A comparison of electron affinity, ionisation energy and minimum direct gap among films that contain selenium

The table below lists the electron affinity, ionisation energy and minimum direct gap of 14 films that contain selenium, calculated with r2SCAN in GPAW 26.7.0. The atomic positions and cell shapes had already been relaxed with PBEsol, not with the method used for these calculations.

\begin{tabular}{lrrrrr}
\hline
crystal & crystal structure & film & electron affinity (eV) & ionisation energy (eV) & minimum direct gap (eV) \\
\hline
PtTeSe(11-20) & P3m1 & 3.9 Å & 4.0 & 4.488 & 1.0 \\
PbSe(001) & rock salt & 9.3 Å & 3.6 & 4.494 & 0.9 \\
Pb2SeS(100) & Pmn2\_1 & 8.6 Å & 3.4 & 4.671 & 1.4 \\
Os3Te2Se4(001) & – & 9 Å, Te at the surface & 4.4 & 4.676 & 0.4 \\
InCuSe2(110) & I-42d & 10.2 Å & 4.3 & 5.136 & 0.8 \\
Cd3TeSe2(10-10) & – & 11 Å, Te at the surface & 4.2 & 5.283 & 1.1 \\
GaCuSe2(110) & I-42d & 5.9 Å & 4.7 & 5.488 & 1.1 \\
ZnCd2Te2Se(11-20) & P3m1 & 8.8 Å & 3.8 & 5.615 & 1.9 \\
CdHgTeSe(11-20) & P3m1 & 4.5 Å & 3.6 & 5.699 & 2.1 \\
Cd2TeSe(110) & – & 9 Å, Se at the surface & 4.1 & 5.725 & 1.6 \\
Zn2TeSe(10-10) & – & 7 Å, Se at the surface & 3.5 & 5.930 & 2.4 \\
LiGaSeS(100) & Pmn2\_1 & 9.7 Å & 3.6 & 6.044 & 2.6 \\
Hf3Se2O4(001) & – & 8 Å, Se at the surface & 4.8 & 6.103 & 1.6 \\
GeSe2(110) & I-42d & 14.3 Å & 4.7 & 6.361 & 1.7 \\
\hline
\end{tabular}

Os3Te2Se4(001) and LiGaSeS(100) mark the lower and upper limits of the minimum direct gap, with 0.4 eV and 2.6 eV respectively. In this set, a higher ionisation energy generally comes with a larger minimum direct gap, although the relation is not strict.

Compare Hf3Se2O4(001) and CdHgTeSe(11-20). The ionisation energy of Hf3Se2O4(001) (6.103 eV) is higher than that of CdHgTeSe(11-20) (5.699 eV), but the minimum direct gap of Hf3Se2O4(001) (1.6 eV) is smaller than that of CdHgTeSe(11-20) (2.1 eV). Pb2SeS(100) and Os3Te2Se4(001) have nearly the same ionisation energy (4.671 eV and 4.676 eV), but their minimum direct gap differs clearly: 1.4 eV against 0.4 eV.